**Band gap, electron affinity and ionisation energy for a set of films that contain rubidium**

The calculations used r2SCAN in VASP and cover 13 films that contain rubidium. For each, the table gives the band gap, electron affinity and ionisation energy. The geometries come from an earlier relaxation with PBE.

| crystal | crystal structure | film | band gap (eV) | electron affinity (eV) | ionisation energy (eV) |
|---|---|---|---|---|---|
| Rb2O(11-20) | R-3m | 10.7 Å | 0.6 | 1.571 | 2.15 |
| Rb2PdC2(11-20) | P-3m1 | 10.9 Å | 1.3 | 0.968 | 2.28 |
| RbCuTe(100) | P4/nmm | 11.8 Å | 1.0 | 1.937 | 2.91 |
| RbLaO2(11-20) | R-3m | 7.5 Å | 2.6 | 0.740 | 3.32 |
| RbAlO2(010) | Pna2_1 | 11.9 Å | 3.4 | 1.362 | 4.76 |
| CsRb2I3(110) | – | 10 Å, Rb at the surface | 3.7 | 1.607 | 5.31 |
| CsRbI2(11-20) | – | 11 Å, Rb at the surface | 4.1 | 1.383 | 5.47 |
| Rb2BrCl(110) | P4/mmm | 8.7 Å | 4.6 | 1.032 | 5.62 |
| RbF(001) | rock salt | 17.2 Å | 5.7 | 0.367 | 6.02 |
| CsRbClF(110) | P4mm | 6.3 Å | 5.4 | 0.692 | 6.10 |
| RbBH4(001) | F-43m | 13.9 Å | 6.4 | 0.481 | 6.86 |
| Rb2SnF6(11-20) | P-3m1 | 9.3 Å | 5.7 | 2.888 | 8.63 |
| RbNaTiF6(110) | F-43m | 12.0 Å | 4.8 | 3.984 | 8.81 |

The highest ionisation energy in the table belongs to RbNaTiF6(110), at 8.81 eV, and the lowest ionisation energy to Rb2O(11-20), at 2.15 eV. Crystals with a higher ionisation energy tend to have a larger band gap as well. A departure from this pattern appears for RbNaTiF6(110) and RbF(001). The ionisation energy is higher for RbNaTiF6(110) (8.81 eV) than for RbF(001) (6.02 eV), yet the band gap is smaller for RbNaTiF6(110) (4.8 eV) than for RbF(001) (5.7 eV). Separating the 4 crystals that contain fluorine from the rest gives mean ionisation energy values of 7.39 eV and 4.30 eV, respectively.